We calculated the maximum zone-centre phonon frequency without LO shift, band gap, density and electronic permittivity of 15 crystals that contain yttrium with r2SCAN, using the unnamed code. The results are listed below.

```json
[
  {"crystal": "YSc3InN5 (R3m)", "max. phonon at Γ, no LO shift (cm⁻¹)": 638.14, "band gap (eV)": 0.88, "density (g/cm³)": 5.5, "electronic relative permittivity": 8.9},
  {"crystal": "YAgO2 (R-3m)", "max. phonon at Γ, no LO shift (cm⁻¹)": 609.33, "band gap (eV)": 2.86, "density (g/cm³)": 5.8, "electronic relative permittivity": 4.6},
  {"crystal": "Y2C3N6 (C2/m)", "max. phonon at Γ, no LO shift (cm⁻¹)": 2104.99, "band gap (eV)": 2.78, "density (g/cm³)": 3.5, "electronic relative permittivity": 4.2},
  {"crystal": "YSc3GaN5 (R3m)", "max. phonon at Γ, no LO shift (cm⁻¹)": 657.85, "band gap (eV)": 0.70, "density (g/cm³)": 5.2, "electronic relative permittivity": 9.2},
  {"crystal": "YGa2BN4 (P3m1)", "max. phonon at Γ, no LO shift (cm⁻¹)": 1183.89, "band gap (eV)": 2.06, "density (g/cm³)": 5.3, "electronic relative permittivity": 6.6},
  {"crystal": "Ba2YNbO6 (Fm-3m)", "max. phonon at Γ, no LO shift (cm⁻¹)": 808.19, "band gap (eV)": 3.53, "density (g/cm³)": 6.1, "electronic relative permittivity": 4.4},
  {"crystal": "YAuO2 (P6_3/mmc)", "max. phonon at Γ, no LO shift (cm⁻¹)": 682.21, "band gap (eV)": 3.07, "density (g/cm³)": 8.0, "electronic relative permittivity": 5.1},
  {"crystal": "LiYS2 (I-42d)", "max. phonon at Γ, no LO shift (cm⁻¹)": 322.84, "band gap (eV)": 3.32, "density (g/cm³)": 2.6, "electronic relative permittivity": 4.0},
  {"crystal": "YScAl2O6 (Imm2)", "max. phonon at Γ, no LO shift (cm⁻¹)": 777.14, "band gap (eV)": 4.36, "density (g/cm³)": 4.8, "electronic relative permittivity": 4.0},
  {"crystal": "YSc3AlN5 (R3m)", "max. phonon at Γ, no LO shift (cm⁻¹)": 687.82, "band gap (eV)": 0.48, "density (g/cm³)": 4.7, "electronic relative permittivity": 9.0},
  {"crystal": "YScO3 (Cm)", "max. phonon at Γ, no LO shift (cm⁻¹)": 666.69, "band gap (eV)": 4.37, "density (g/cm³)": 4.5, "electronic relative permittivity": 4.0},
  {"crystal": "YAgO2 (P6_3/mmc)", "max. phonon at Γ, no LO shift (cm⁻¹)": 650.03, "band gap (eV)": 2.89, "density (g/cm³)": 5.8, "electronic relative permittivity": 4.6},
  {"crystal": "Y3ZnTlP4 (P-43m)", "max. phonon at Γ, no LO shift (cm⁻¹)": 307.49, "band gap (eV)": 1.21, "density (g/cm³)": 4.0, "electronic relative permittivity": 7.7},
  {"crystal": "Na3Y2ScO6 (C2/m)", "max. phonon at Γ, no LO shift (cm⁻¹)": 513.74, "band gap (eV)": 4.91, "density (g/cm³)": 4.1, "electronic relative permittivity": 3.4},
  {"crystal": "YSc2GaN4 (R3m)", "max. phonon at Γ, no LO shift (cm⁻¹)": 648.97, "band gap (eV)": 0.89, "density (g/cm³)": 5.4, "electronic relative permittivity": 8.8}
]
```

There is a tendency for the band gap to be smaller when the electronic permittivity is higher. The tendency does not hold for YAuO2 and Y2C3N6. Although YAuO2 has a higher electronic permittivity (5.1 against 4.2), its band gap of 3.07 eV is larger than the 2.78 eV of Y2C3N6. Replacing one element down its group does not move the electronic permittivity consistently: YSc3AlN5 9.0, YSc3GaN5 9.2, YSc3InN5 8.9.